### Table of mean nearest-neighbour distance and formation energy for crystals of space group P4/mmm

The following 11 crystals of space group P4/mmm were calculated with MACE-MPA-0. The program was MACE. The table shows their mean nearest-neighbour distance and formation energy. The mean atomic mass depends only on the formula. It is therefore not an outcome of the calculations.

| crystal | mean atomic mass (u) | mean nearest-neighbour distance (Å) | formation energy (eV/atom) |
|---|---|---|---|
| Fe6CoNi | 57 | 2.4781 | 0.004 |
| WMo3 | 118 | 2.7339 | -0.001 |
| CoCu9Pt2 | 85 | 2.5824 | -0.038 |
| Fe3Ni4Pt | 75 | 2.5301 | -0.097 |
| LiSbS2 | 48 | 2.6247 | -0.631 |
| ZrCrN2 | 43 | 2.1843 | -1.010 |
| HfTa3N4 | 97 | 2.1697 | -1.168 |
| Ti2Ge3SnO9 | 38 | 2.0989 | -1.758 |
| LuPb2AsO6 | 76 | 2.1339 | -1.788 |
| ZrRuPb2O6 | 70 | 2.1875 | -1.799 |
| Nd2TiAlO6 | 46 | 2.0607 | -3.280 |

The mean nearest-neighbour distance and the formation energy tend to rise together. Where the mean nearest-neighbour distance is larger, the formation energy is mostly higher too. Compare LiSbS2 and Fe6CoNi. The mean nearest-neighbour distance of LiSbS2 is larger, at 2.6247 Å against 2.4781 Å. Yet its formation energy is lower: -0.631 eV/atom against 0.004 eV/atom. The 4 crystals that contain oxygen have a mean formation energy of -2.156 eV/atom. For the others, the mean is -0.420 eV/atom. The formation energy reaches its maximum for Fe6CoNi and its minimum for Nd2TiAlO6. The two values are 0.004 eV/atom and -3.280 eV/atom.